We used VASP with PBEsol to calculate the formation energy, volume per atom and density of 7 crystals that contain strontium. The table shows what came out.

\begin{tabular}{lrrrr}
\hline
crystal & structure & formation energy (eV/atom) & volume per atom (Å³) & density (g/cm³) \\
\hline
SrHfS3 & P4mm & -1.74 & 24.08 & 5.00 \\
SrHfSb2S2 & P4mm & -1.03 & 23.58 & 6.73 \\
Ba3SrNi4O8 & Imm2 & -1.91 & 14.89 & 6.01 \\
SrW2PbO8 & I-4 & -2.33 & 14.66 & 7.46 \\
SrAl2Ge2O8 & P-3 & -2.53 & 14.63 & 3.62 \\
SrCaTiSnO6 & Pmmm & -2.74 & 12.41 & 5.22 \\
SrMoO3 & I4/mcm & -2.54 & 12.37 & 6.22 \\
\hline
\end{tabular}

When we compare the volume per atom with the formation energy, we see that a larger volume per atom usually comes with a higher formation energy. One case that goes against this is SrHfS3 compared with SrHfSb2S2. With a volume per atom of 24.08 Å³ against 23.58 Å³, SrHfS3 has the larger volume per atom, but its formation energy of -1.74 eV/atom is lower than the -1.03 eV/atom of SrHfSb2S2. The largest volume per atom we found belongs to SrHfS3, at 24.08 Å³. The smallest belongs to SrMoO3, at 12.37 Å³.